**Computed substitution energy and density of states near the Fermi level across point defects in crystals that contain ruthenium**

For 7 point defects in crystals that contain ruthenium I computed the substitution energy and density of states near the Fermi level with r2SCAN in the unnamed plane-wave code, and the results are collected in the table below.

\begin{tabular}{lrrrr}
\hline
crystal & crystal structure & defect & substitution energy (eV) & DOS within 0.4 eV of the Fermi level (states/eV per atom) \\
\hline
IrRu & Cm & Mo-doped, cell of 30 atoms & -1.04 & 0.9 \\
AlRu & CsCl type & Co-doped, cell of 32 atoms & 0.40 & 0.7 \\
Ru & hcp & Be-doped, cell of 36 atoms & 0.56 & 0.8 \\
RuB2 & Pmmn & C-doped, cell of 24 atoms & 1.97 & 0.3 \\
RuO2 & P4\_2/mnm & Se-doped, cell of 24 atoms & 4.01 & 0.6 \\
Ba2TiRuO6 & P4/mmm & Cs-doped, cell of 30 atoms & 4.75 & 0.2 \\
SrCaRu2O6 & Amm2 & P-doped, cell of 30 atoms & 5.07 & 0.6 \\
\hline
\end{tabular}

Looking at the substitution energy, the extremes are P-doped SrCaRu2O6 at 5.07 eV and Mo-doped IrRu at -1.04 eV. On the whole, a higher density of states near the Fermi level goes along with a lower substitution energy in this set. This does not hold for P-doped SrCaRu2O6 and C-doped RuB2: the density of states near the Fermi level of P-doped SrCaRu2O6 is higher (0.6 states/eV per atom compared with 0.3 states/eV per atom), but its substitution energy is higher, 5.07 eV against 1.97 eV. The mean substitution energy is 4.61 eV over the 3 crystals that contain oxygen and 0.47 eV over the others. Each defect is neutral, and its energy is computed for atoms exchanged with the pure elements.